Crystals that contain calcium: elastic constant C33 and maximum zone-centre phonon frequency without LO shift

Each row is one of 9 crystals that contain calcium. The columns give the elastic constant C33 and maximum zone-centre phonon frequency without LO shift. These are calculated values, obtained with WC in SIESTA.

```json
[
  {"crystal": "SrCaPI", "structure": "P4/mmm", "C33 (GPa)": 130.4, "max. phonon at Γ, no LO shift (cm⁻¹)": 210},
  {"crystal": "SrCaPBr", "structure": "P4/mmm", "C33 (GPa)": 147.7, "max. phonon at Γ, no LO shift (cm⁻¹)": 213},
  {"crystal": "SrCaPCl", "structure": "P4/mmm", "C33 (GPa)": 155.2, "max. phonon at Γ, no LO shift (cm⁻¹)": 253},
  {"crystal": "BaCa2PbSe", "structure": "P4/mmm", "C33 (GPa)": 85.8, "max. phonon at Γ, no LO shift (cm⁻¹)": 295},
  {"crystal": "CaCdPF", "structure": "P4/nmm", "C33 (GPa)": 89.0, "max. phonon at Γ, no LO shift (cm⁻¹)": 327},
  {"crystal": "BaCa2PbS", "structure": "P4/mmm", "C33 (GPa)": 93.3, "max. phonon at Γ, no LO shift (cm⁻¹)": 329},
  {"crystal": "CaPbF4", "structure": "R-3m", "C33 (GPa)": 134.1, "max. phonon at Γ, no LO shift (cm⁻¹)": 331},
  {"crystal": "CaLiSb", "structure": "P4/nmm", "C33 (GPa)": 51.8, "max. phonon at Γ, no LO shift (cm⁻¹)": 394},
  {"crystal": "Ba2CaB2O6", "structure": "R-3m", "C33 (GPa)": 84.4, "max. phonon at Γ, no LO shift (cm⁻¹)": 1216}
]
```

Crystals with a higher elastic constant C33 mostly have a lower maximum zone-centre phonon frequency without LO shift. There are exceptions. One exception is CaPbF4. It has a higher elastic constant C33 than BaCa2PbSe (134.1 GPa against 85.8 GPa), but its maximum zone-centre phonon frequency without LO shift is higher (331 cm⁻¹ against 295 cm⁻¹). Among these crystals, the elastic constant C33 of SrCaPCl is highest, at 155.2 GPa. The elastic constant C33 of CaLiSb is lowest, at 51.8 GPa. Going down the group for one element, the elastic constant C33 falls without a break: SrCaPCl 155.2 GPa, SrCaPBr 147.7 GPa, SrCaPI 130.4 GPa.